Each row gives the effective electron mass, Debye temperature and longitudinal speed of sound of one of 13 crystals that contain zirconium, as calculated with PBE in the unnamed plane-wave code.

| crystal | structure | electron mass (mₑ) | elastic Debye temperature (K) | longitudinal speed of sound (km/s) |
|---|---|---|---|---|
| Zr2GeSnO8 | I-42m | 0.42 | 468.5 | 6.57 |
| Zr3Si3N8 | P-6 | 0.47 | 426.1 | 6.89 |
| BaZrAg2Te4 | Cmm2 | 0.51 | 126.5 | 2.32 |
| KLaZr2O6 | P4/mmm | 0.62 | 540.0 | 7.09 |
| Zr3HfO8 | C222 | 0.65 | 378.8 | 6.44 |
| CaZr2PbO6 | Cmmm | 0.67 | 497.8 | 6.43 |
| ZrHf2SnO8 | Cm | 0.69 | 354.9 | 5.83 |
| Zr2GeO6 | C2 | 0.70 | 222.8 | 2.72 |
| ZrAs2S6 | P4_2/m | 0.73 | 169.0 | 2.87 |
| ZrAsPS6 | Pm | 0.75 | 205.9 | 3.33 |
| Zr4TeS3O4 | R3 | 0.90 | 379.0 | 5.74 |
| Mg2ZrSiO6 | R3 | 0.95 | 688.2 | 7.89 |
| Mg2ZrTiS6 | R3 | 1.39 | 388.9 | 6.08 |

Knowing the effective electron mass of a crystal in this table says little about its longitudinal speed of sound. Of all entries, Mg2ZrTiS6 has the largest effective electron mass, at 1.39 mₑ, and Zr2GeSnO8 the smallest, at 0.42 mₑ.